### Table of electron affinity, ionisation energy and band gap: films with (100) faces

For 13 films with (100) faces, GPAW calculations at the PBEsol level give the electron affinity, ionisation energy and band gap shown below. Structural relaxation used a different method, r2SCAN.

| crystal | crystal structure | film | electron affinity (eV) | ionisation energy (eV) | band gap (eV) |
|---|---|---|---|---|---|
| SnSiO4(100) | P-42_1m | 6.8 Å | 5.43 | 7.4 | 2.00 |
| CdSeO4(100) | Pmn2_1 | 6.6 Å | 5.39 | 7.7 | 2.35 |
| GaAlAs2(100) | Pmn2_1 | 6.0 Å | 4.83 | 5.2 | 0.37 |
| B3P2N(100) | Imm2 | 7.5 Å | 4.62 | 5.5 | 0.84 |
| In2AsN(100) | Pmn2_1 | 5.8 Å | 4.48 | 5.1 | 0.61 |
| Cd3SeS2(100) | Imm2 | 10.4 Å | 4.47 | 5.9 | 1.43 |
| Cd3Se2S(100) | Imm2 | 8.6 Å | 4.39 | 5.9 | 1.47 |
| Mg5Te3Se2(100) | C2/m | 18.3 Å | 4.09 | 5.2 | 1.12 |
| Cd2TeSe(100) | P4/nmm | 4.2 Å | 4.05 | 4.8 | 0.73 |
| SiO2(100) | rutile | 12.6 Å | 3.70 | 8.4 | 4.66 |
| PbHBrO(100) | Pnma | 10.9 Å | 3.63 | 6.3 | 2.68 |
| Sn3TeSe2(100) | Immm | 4.4 Å | 3.61 | 4.4 | 0.81 |
| Ga2InAs2P(100) | Imm2 | 4.1 Å | 3.51 | 5.3 | 1.75 |

The largest band gap belongs to SiO2(100) (4.66 eV), the smallest to GaAlAs2(100) (0.37 eV). A higher ionisation energy tends to go with a larger band gap. Compare GaAlAs2(100) with Sn3TeSe2(100). With 5.2 eV, GaAlAs2(100) has the higher ionisation energy (against 4.4 eV), yet its band gap of 0.37 eV is smaller than the 0.81 eV of Sn3TeSe2(100). The tendency also fails for Cd3SeS2(100) and Ga2InAs2P(100). Although the ionisation energy of Cd3SeS2(100) is higher (5.9 eV against 5.3 eV), its band gap is smaller (1.43 eV against 1.75 eV). Mean band gap: 2.92 eV for the 4 crystals that contain oxygen, 1.01 eV for the rest.